Using CP2K with PBEsol, we computed the minimum direct gap, density, mean nearest-neighbour distance and effective electron mass of 11 crystals of space group P2_1/c. The results are listed in the table.

| crystal | minimum direct gap (eV) | density (g/cm³) | mean nearest-neighbour distance (Å) | electron mass (mₑ) |
|---|---|---|---|---|
| K2SnCl6 | 2.433 | 2.7 | 2.6416 | 0.67 |
| KSb | 0.626 | 3.5 | 3.2211 | 0.38 |
| LaCuS2 | 1.028 | 5.5 | 2.4469 | 0.39 |
| WO3 | 1.449 | 7.2 | 1.7946 | 0.47 |
| ScTaO4 | 2.671 | 6.8 | 1.9789 | 0.63 |
| BaMgTe4 | 1.162 | 5.2 | 2.9563 | 0.36 |
| ZrGeO4 | 2.307 | 5.6 | 1.9448 | 0.48 |
| HfGeO4 | 2.337 | 7.9 | 1.9405 | 0.41 |
| CsSb | 0.525 | 4.5 | 3.3558 | 0.38 |
| GeSnO4 | 0.472 | 6.3 | 1.9416 | 0.15 |
| TiGeO4 | 1.376 | 5.1 | 1.9200 | 1.12 |

At the top end, the density of HfGeO4 was 7.9 g/cm³. At the bottom end was K2SnCl6, with a density of 2.7 g/cm³. I found that a larger mean nearest-neighbour distance usually went together with a lower density. An exception to this was ScTaO4: its mean nearest-neighbour distance (1.9789 Å) was larger than that of TiGeO4 (1.9200 Å), but its density (6.8 g/cm³) was higher than that of TiGeO4 (5.1 g/cm³). Averaged over the 6 crystals that contain oxygen, the density was 6.5 g/cm³. For the other crystals it was 4.3 g/cm³. HfGeO4 (1.9405 Å) and TiGeO4 (1.9200 Å) were nearly matched in mean nearest-neighbour distance, but not in density, where HfGeO4 had 7.9 g/cm³ and TiGeO4 had 5.1 g/cm³.